I calculated the mean nearest-neighbour distance, density and formation energy of 13 crystals that contain gold with PBEsol in Quantum ESPRESSO, and the table below lists the results. I took the mean atomic mass from the formula, not from the calculations.

| crystal | mean nearest-neighbour distance (Å) | density (g/cm³) | mean atomic mass (u) | formation energy (eV/atom) |
|---|---|---|---|---|
| In4Ni7Au (P-6m2) | 2.52 | 10.4 | 89 | 0.004 |
| Ba2AuClO2 (R-3m) | 2.40 | 5.9 | 90 | −2.095 |
| Ag7AuSn (Imm2) | 2.86 | 11.4 | 119 | −0.037 |
| Zn3AuSbO6 (R-3c) | 1.96 | 7.4 | 56 | −0.980 |
| AlNi2Au (F-43m) | 2.55 | 11.1 | 85 | −0.285 |
| LiAu3O2 (R-3m) | 1.92 | 11.0 | 105 | −0.422 |
| Au3Pt (C2/m) | 2.83 | 19.9 | 196 | 0.026 |
| La2Al6AuPt (Cm) | 2.62 | 6.8 | 83 | −0.758 |
| Au2GeS3 (Cc) | 2.28 | 7.3 | 94 | −0.074 |
| Zr4AuP (P4/mcc) | 2.71 | 8.6 | 99 | −0.771 |
| Au5As (R32) | 2.88 | 17.0 | 177 | 0.096 |
| Au5Sb (R32) | 2.90 | 16.9 | 184 | 0.034 |
| GaCd2AuO4 (Aem2) | 1.99 | 7.8 | 69 | −0.925 |

Crystals with a larger mean nearest-neighbour distance mostly have a higher formation energy as well, though not in every case. I note Ba2AuClO2 as an exception. Against LiAu3O2, it has the larger mean nearest-neighbour distance (2.40 Å against 1.92 Å), while its formation energy is lower (−2.095 eV/atom against −0.422 eV/atom).

Whether every crystal here can be made is not something these calculations show. Some are only on paper.